Calculated density, mean nearest-neighbour distance and band gap for crystals of three elements

The table lists density, mean nearest-neighbour distance and band gap for 11 crystals of three elements, calculated with PW91 in GPAW 26.7.0.

| crystal | structure | density (g/cm³) | mean nearest-neighbour distance (Å) | band gap (eV) |
|---|---|---|---|---|
| HgCdTe2 | P-4m2 | 6.519 | 2.860 | 0.000 |
| YAuTe2 | R3m | 6.173 | 2.850 | 0.000 |
| AlCuAg | P3m1 | 7.169 | 2.634 | 0.000 |
| MgHgSe2 | P3m1 | 5.526 | 2.633 | 0.311 |
| Mg3AsP | Cmme | 2.603 | 2.622 | 0.545 |
| InCuSe2 | I-42d | 5.503 | 2.498 | 0.000 |
| LaLuO3 | P3m1 | 8.082 | 2.292 | 4.111 |
| TaVC2 | P4/mmm | 10.317 | 2.170 | 0.000 |
| BaTiO3 | P4mm | 5.788 | 2.093 | 1.804 |
| GaAlN2 | R3m | 4.544 | 1.923 | 2.474 |
| AlBN2 | R3m | 3.268 | 1.649 | 3.198 |

There is a general tendency for a larger mean nearest-neighbour distance to go with a smaller band gap. A departure from this pattern is seen for MgHgSe2 and TaVC2. Their mean nearest-neighbour distances are 2.633 Å and 2.170 Å, so MgHgSe2 has the larger mean nearest-neighbour distance, but the band gaps are 0.311 eV and 0.000 eV, so the band gap of MgHgSe2 is larger. The same kind of deviation appears for LaLuO3 and BaTiO3. With 2.292 Å, LaLuO3 has the larger mean nearest-neighbour distance of the two (against 2.093 Å for BaTiO3), and yet its band gap of 4.111 eV is larger than the value of 1.804 eV for BaTiO3. The largest mean nearest-neighbour distance in the table belongs to HgCdTe2 (2.860 Å), the smallest to AlBN2 (1.649 Å).